## Sheets that contain molybdenum: ionisation energy, band gap and electron affinity

All values in the table below are results of calculations with LDA in Quantum ESPRESSO 7.5. They give the ionisation energy, band gap and electron affinity of 8 sheets that contain molybdenum. The crystal structures had previously been relaxed with r2SCAN+D3(BJ).

| crystal | form | ionisation energy (eV) | band gap (eV) | electron affinity (eV) |
|---|---|---|---|---|
| ZrMo2O8 | 2 layers | 9.1 | 3.2 | 5.919 |
| MoTeSe | 4 layers | 5.1 | 0.4 | 4.688 |
| MoS2 | single layer | 6.2 | 1.7 | 4.506 |
| Mo2TeSe2S | 2 layers | 5.5 | 1.2 | 4.334 |
| MoSeS | 2 layers | 5.5 | 1.2 | 4.329 |
| WMoSe2S2 | 2 layers | 5.4 | 1.1 | 4.292 |
| MoSe2 | single layer | 5.6 | 1.5 | 4.133 |
| WMoTe2S2 | single layer | 5.3 | 1.3 | 4.056 |

The ionisation energy ranges from 5.1 eV for MoTeSe to 9.1 eV for ZrMo2O8. A higher ionisation energy goes, as a rule, with a larger band gap.

A counterexample is provided by Mo2TeSe2S and WMoTe2S2. The ionisation energy is 5.5 eV for Mo2TeSe2S and 5.3 eV for WMoTe2S2, so that of Mo2TeSe2S is higher. The band gap is 1.2 eV for Mo2TeSe2S and 1.3 eV for WMoTe2S2, so that of Mo2TeSe2S is smaller. Of the crystals listed, 5 contain selenium. Their mean ionisation energy is 5.4 eV, while that of the others is 6.9 eV.